We calculated the band gaps of 18 crystals that contain cadmium with PBE+D4, using VASP. The values are collected below. Structures come from an earlier relaxation with PBE. The mean atomic mass is not a calculated result. It follows from the formula.

\begin{tabular}{lrr}
\hline
crystal & mean atomic mass (u) & band gap (eV) \\
\hline
Mg4CdO5 (Cm) & 29.0 & 1.87 \\
Mg3ZnCdO5 (Cm) & 33.1 & 1.56 \\
Zn2CdSeS2 (Imm2) & 64.4 & 1.15 \\
Mg2Zn2CdO5 (Cm) & 37.2 & 1.13 \\
CdS (wurtzite) & 72.2 & 1.10 \\
CdS (zinc blende) & 72.2 & 1.04 \\
MgZn3CdO5 (Cm) & 41.3 & 0.75 \\
CaZnCd2O4 (Pm) & 49.3 & 0.73 \\
ZnCd4Te5 (Imm2) & 115.3 & 0.62 \\
MgZn4CdO6 (P3m1) & 41.2 & 0.41 \\
MgZn2Cd3O6 (P3m1) & 49.0 & 0.25 \\
Cd4CuAg7 (P-3m1) & 105.7 & 0.00 \\
ZnCd2CuO4 (Pm) & 52.2 & 0.00 \\
CdAg2 (P6\_3/mmc) & 109.4 & 0.00 \\
Cd4Cu7Ag (Amm2) & 83.5 & 0.00 \\
Sr2AlCdBi4 (I-4m2) & 143.8 & 0.00 \\
Cd2SeS (R-3m) & 84.0 & 0.00 \\
CdCu2 (P6\_3/mmc) & 79.8 & 0.00 \\
\hline
\end{tabular}

The band gap mostly runs against the mean atomic mass. A crystal whose mean atomic mass is higher usually has a smaller band gap. The tendency does not hold for ZnCd4Te5 and ZnCd2CuO4. With a mean atomic mass of 115.3 u against 52.2 u, ZnCd4Te5 still has a band gap of 0.62 eV, which is larger than the 0.00 eV of ZnCd2CuO4. A further case is Zn2CdSeS2 against MgZn4CdO6: mean atomic mass of 64.4 u for Zn2CdSeS2 and 41.2 u for MgZn4CdO6, so Zn2CdSeS2 has the higher mean atomic mass, whereas the band gap of Zn2CdSeS2 is larger (1.15 eV against 0.41 eV). Averaged over the 4 crystals that contain copper, the band gap is 0.00 eV. For the rest it is 0.76 eV.